Mean nearest-neighbour distance and electron affinity for a set of films with (001) faces

The table lists the mean nearest-neighbour distance and electron affinity of 8 films with (001) faces, all calculated with r2SCAN in VASP.

```json
[
  {"crystal": "AgO(001)", "crystal structure": "P2_1/c", "film": "10.7 Å", "mean nearest-neighbour distance (Å)": 2.04, "electron affinity (eV)": 5.8},
  {"crystal": "BiVO4(001)", "crystal structure": "I4_1/a", "film": "8.7 Å", "mean nearest-neighbour distance (Å)": 1.83, "electron affinity (eV)": 5.2},
  {"crystal": "MgC2(001)", "crystal structure": "I4/mmm", "film": "14.1 Å", "mean nearest-neighbour distance (Å)": 1.57, "electron affinity (eV)": 4.5},
  {"crystal": "Al4GeO8(001)", "crystal structure": "C2/m", "film": "22.8 Å", "mean nearest-neighbour distance (Å)": 1.79, "electron affinity (eV)": 4.0},
  {"crystal": "PbS(001)", "crystal structure": "rock salt", "film": "9.0 Å", "mean nearest-neighbour distance (Å)": 2.87, "electron affinity (eV)": 3.3},
  {"crystal": "MgSiO3(001)", "crystal structure": "C2/c", "film": "7.4 Å", "mean nearest-neighbour distance (Å)": 1.69, "electron affinity (eV)": 2.3},
  {"crystal": "CaBr2(001)", "crystal structure": "rutile", "film": "8.8 Å", "mean nearest-neighbour distance (Å)": 2.80, "electron affinity (eV)": 1.9},
  {"crystal": "ZrTiO4(001)", "crystal structure": "P2_1", "film": "10.2 Å", "mean nearest-neighbour distance (Å)": 1.94, "electron affinity (eV)": 1.2}
]
```

The electron affinity and the mean nearest-neighbour distance appeared unrelated across the table. Of the crystals in the table, PbS(001) had the largest mean nearest-neighbour distance, at 2.87 Å, and MgC2(001) the smallest, at 1.57 Å.